Calculated maximum shift of a host atom and maximum gap near the Fermi level for point defects in crystals that contain gallium

The table summarizes the maximum shift of a host atom and maximum gap near the Fermi level computed for 11 point defects in crystals that contain gallium, using the PBE method as implemented in VASP 6.6.1.

<table>
<tr><th>crystal</th><th>crystal structure</th><th>defect</th><th>max. shift of a host atom (Å)</th><th>max. gap near the Fermi level (eV)</th></tr>
<tr><td>Al4Ga3As7</td><td>R3m</td><td>Al-on-Ga antisite (site 1 of 3), cell of 42 atoms</td><td>0.009</td><td>0.9</td></tr>
<tr><td>GaIn3N4</td><td>P3m1</td><td>N vacancy (site 3 of 4), cell of 31 atoms</td><td>0.071</td><td>0.8</td></tr>
<tr><td>Mg2AlGa3O8</td><td>Cm</td><td>Mg-on-Ga antisite (4-fold site), cell of 28 atoms</td><td>0.095</td><td>3.3</td></tr>
<tr><td>GaInP2</td><td>P3m1</td><td>P-on-Ga antisite, cell of 36 atoms</td><td>0.170</td><td>0.3</td></tr>
<tr><td>GaAlP2</td><td>P3m1</td><td>P vacancy (next to 3 Al and 1 Ga), cell of 35 atoms</td><td>0.198</td><td>0.9</td></tr>
<tr><td>GaF3</td><td>R-3c</td><td>Ga interstitial, cell of 33 atoms</td><td>0.265</td><td>3.0</td></tr>
<tr><td>Al3Ga2In3N8</td><td>P3m1</td><td>N vacancy (next to 1 Ga and 3 In), cell of 47 atoms</td><td>0.323</td><td>0.3</td></tr>
<tr><td>GaAl3N4</td><td>Pm</td><td>O interstitial, cell of 33 atoms</td><td>0.582</td><td>3.3</td></tr>
<tr><td>Sc2GaInO6</td><td>P-3m1</td><td>O vacancy (next to 3 Ga and 1 Sc), cell of 29 atoms</td><td>0.774</td><td>1.5</td></tr>
<tr><td>AlGa5N6</td><td>P31m</td><td>Al interstitial, cell of 37 atoms</td><td>1.184</td><td>1.0</td></tr>
<tr><td>GaTlSeS</td><td>–</td><td>Tl-on-Ga antisite, sheet, cell of 36 atoms</td><td>1.504</td><td>0.5</td></tr>
</table>

The largest maximum shift of a host atom is found for the Tl-on-Ga antisite in GaTlSeS (1.504 Å), the smallest for the Al-on-Ga antisite in Al4Ga3As7 (0.009 Å). The maximum shifts of a host atom are not ordered in any evident manner by the maximum gaps near the Fermi level.